# Cobalt-doped crystals compared by gap between filled and empty levels and maximum atomic spin moment

Below are 11 cobalt-doped crystals. The gap between filled and empty levels and maximum atomic spin moment shown for them are PBE results from CP2K 2026.2. The structures were relaxed beforehand. That was done with PBEsol.

| crystal | crystal structure | defect | gap between filled and empty levels (eV) | max. spin moment of an atom (μB) |
|---|---|---|---|---|
| ZnCdO2 | P3m1 | Co-doped, cell of 36 atoms | 0.0 | 2.7 |
| NaF | rock salt | Co-doped, cell of 32 atoms | 0.0 | 2.0 |
| AlGaO3 | R-3 | Co-doped, cell of 40 atoms | 0.0 | 3.0 |
| AlAgS2 | I-42d | Co-doped, cell of 32 atoms | 0.0 | 1.8 |
| SiSn | R-3m | Co-doped, cell of 28 atoms | 0.0 | 0.8 |
| OsAs2 | Pnnm | Co-doped, +0.5% biaxial strain in the (010) plane, cell of 24 atoms | 0.1 | 0.7 |
| RuP4 | P-1 | Co-doped, cell of 30 atoms | 0.2 | 0.6 |
| FePO4 | P2_1/c | Co-doped, cell of 24 atoms | 0.3 | 4.2 |
| AlGa2InO6 | Cm | Co-doped, cell of 30 atoms | 0.3 | 2.9 |
| LiBO2 | I-42d | Co-doped, cell of 32 atoms | 0.5 | 2.9 |
| KAgO | I4/mmm | Co-doped, cell of 36 atoms | 0.5 | 1.8 |

In the table, Co-doped FePO4 has the largest maximum atomic spin moment. That value is 4.2 μB. At the other end sits Co-doped RuP4, with 0.6 μB. For these crystals, the gap between filled and empty levels and the maximum atomic spin moment show no clear link.